**Computed maximum atomic spin moment, degree of spin polarisation near the Fermi level and density of states near the Fermi level of crystals that contain cobalt**

This table covers 9 crystals that contain cobalt. Their maximum atomic spin moment, degree of spin polarisation near the Fermi level and density of states near the Fermi level were obtained from calculations with LAK in VASP 6.6.1. The crystal structures were relaxed beforehand with PBE. The mean atomic mass is determined by the formula and is independent of the calculations.

| crystal | structure | max. spin moment of an atom (μB) | mean atomic mass (u) | degree of spin polarisation (%) | DOS within 0.2 eV of the Fermi level (states/eV per atom) |
|---|---|---|---|---|---|
| TiAl2Co2 | I4/mmm | 1.820 | 43.94 | 39.5 | 0.74 |
| Al2Co2Cu | I4/mmm | 1.647 | 47.08 | 52.1 | 0.53 |
| Co4Si3Ge | Pm | 0.754 | 49.08 | 4.4 | 0.25 |
| Fe3Co | Cu3Au type | 2.938 | 56.62 | 69.0 | 0.86 |
| Co5Pd | P-6m2 | 1.990 | 66.85 | 68.0 | 0.70 |
| FeCoPd2 | Pmm2 | 3.283 | 81.90 | 62.5 | 0.60 |
| La2AlCo2As | P4mm | 1.262 | 82.93 | 44.2 | 0.67 |
| CoAgRu2 | Pmmm | 2.125 | 92.24 | 17.4 | 0.59 |
| Hf2CoPt3Si4 | P-4m2 | 1.374 | 111.35 | 20.3 | 0.41 |

The density of states near the Fermi level ranges from 0.25 states/eV per atom for Co4Si3Ge to 0.86 states/eV per atom for Fe3Co. Crystals with a higher density of states near the Fermi level generally have a higher degree of spin polarisation near the Fermi level as well. Take TiAl2Co2 and FeCoPd2. The density of states near the Fermi level of TiAl2Co2 is higher, 0.74 states/eV per atom against 0.60 states/eV per atom, but its degree of spin polarisation near the Fermi level, 39.5 %, is lower than that of FeCoPd2, 62.5 %.